Computed densities of states near the Fermi level for crystals of space group P6/mmm

For 8 crystals of space group P6/mmm I computed the densities of states near the Fermi level with PBE. The calculations were carried out in FLEUR MaX-R8.1, and the table summarizes the results. The mean atomic mass column requires no calculation, as it is determined by the formula of each crystal.

```
crystal  mean atomic mass (u)  DOS within 0.2 eV of the Fermi level (states/eV per atom)
ScH2Cl                   20.6                                                       0.08
AlB2                     16.2                                                       0.13
YZn5                     69.3                                                       0.34
BaP2                     66.4                                                       0.46
YGa5                     72.9                                                       0.52
BaAs2                    95.7                                                       0.53
MoGe                     84.3                                                       0.61
LaPd5                   111.8                                                       0.88
```

In this set, the density of states near the Fermi level is highest for LaPd5 and lowest for ScH2Cl, at 0.88 states/eV per atom and 0.08 states/eV per atom respectively. The density of states near the Fermi level and the mean atomic mass broadly go together in this table. A higher density of states near the Fermi level usually comes with a higher mean atomic mass. The trend breaks down for AlB2 relative to ScH2Cl. Its density of states near the Fermi level is higher, at 0.13 states/eV per atom against 0.08 states/eV per atom, but its mean atomic mass is lower, at 16.2 u against 20.6 u.